# Crystals that contain selenium: longitudinal speed of sound and elastic constant C11

The following table gives longitudinal speed of sound and elastic constant C11 for each of 10 crystals that contain selenium, as calculated at the PET-MAD-S 1.6 level in UPET.

```
crystal                 longitudinal speed of sound (km/s)  C11 (GPa)
Pb4TeSe3 (R3m)                                        2.11         34
Ta4AlTe4Se4 (F-43m)                                   3.14         70
MgCd4Se5 (I-4m2)                                      3.69         74
InCuSeS (P-4)                                         4.20         79
InCuSe2 (P3m1)                                        3.74         89
Ge2TeSe (P4/mmm)                                      4.22        103
MgZn5Se3S3 (P3m1)                                     4.85        106
NaSc2AgTe2Se2 (P4/mmm)                                4.48        121
NaLuSeS (I4_1md)                                      4.30        144
Al2Se3 (R-3c)                                         5.43        146
```

- The elastic constant C11 ranges from 34 GPa for Pb4TeSe3 to 146 GPa for Al2Se3.
- When the crystals are compared pairwise, the one with the higher longitudinal speed of sound mostly has the higher elastic constant C11 too.
- Against this trend, MgZn5Se3S3 has a higher longitudinal speed of sound than NaLuSeS (4.85 km/s versus 4.30 km/s), and still the elastic constant C11 of MgZn5Se3S3 is lower: 106 GPa against 144 GPa.